This table covers 6 crystals that contain bromine. The columns give band gap and effective electron mass, calculated with LDA (VWN) in FLEUR. The structures used here come from a relaxation with PBE. That step came first. Unlike the other values, the mean atomic mass is fixed by the formula.

| crystal | structure | mean atomic mass (u) | band gap (eV) | electron mass (mₑ) |
|---|---|---|---|---|
| CsSnBr3 | cubic perovskite | 98.27 | 0.606 | 0.1 |
| NaLiBrCl | R3m | 36.32 | 4.135 | 0.4 |
| CsPbBr3 | cubic perovskite | 115.96 | 1.639 | 0.2 |
| SrMgBr4 | R-3m | 71.92 | 2.345 | 0.3 |
| K3BrCl2 | P-3m1 | 44.68 | 4.094 | 0.4 |
| PbBrCl | Cmmm | 107.52 | 2.493 | 0.3 |

Sorted by effective electron mass, the crystals show a mostly rising band gap. A crystal with a larger effective electron mass usually has a larger band gap. The band gap is largest for NaLiBrCl (4.135 eV) and smallest for CsSnBr3 (0.606 eV). 3 crystals contain chlorine. Their mean band gap is 3.574 eV. For the others it is 1.530 eV.